Calculated effective electron mass and band gap of crystals that contain phosphorus

Using MS2 in GPAW 26.7.0, we calculated the effective electron mass and band gap of 9 crystals that contain phosphorus, and the results are collected in the table below. The crystal structures had already been relaxed with r2SCAN before these calculations were made. The figure for mean atomic mass is no product of the calculations: the formula fixes it.

```
crystal          electron mass (mₑ)  band gap (eV)  mean atomic mass (u)
BPO4 (I-4)                     0.55           8.14                 17.63
AlPO4 (I-4)                    0.56           6.28                 20.33
GaPO4 (I-4)                    0.55           5.29                 27.45
Al8AsP7 (Cm)                   0.32           1.87                 31.72
B2PN (P-4m2)                   0.35           1.68                 16.65
Al2Ga4As5P (P1)                0.19           1.50                 61.54
AlB2SbP2 (P3m1)                0.36           0.78                 38.72
GaBP2 (P3m1)                   0.31           0.77                 35.62
AlTlAsP (R3m)                  0.05           0.49                 84.31
```

No crystal in the table has a band gap above that of BPO4, which comes to 8.14 eV, and none falls below that of AlTlAsP, at 0.49 eV. On the whole, crystals with a larger effective electron mass also have a larger band gap, though the rule is not strict. The trend is not without exceptions. The effective electron mass of AlB2SbP2 is larger than that of Al8AsP7, 0.36 mₑ compared with 0.32 mₑ, but the band gap of AlB2SbP2 is smaller: 0.78 eV against 1.87 eV. Moving one element down its group, the band gap falls at every step: BPO4 8.14 eV, AlPO4 6.28 eV, GaPO4 5.29 eV. Those 3 crystals that contain oxygen come out at 6.57 eV for the mean band gap, and the remaining crystals at 1.18 eV.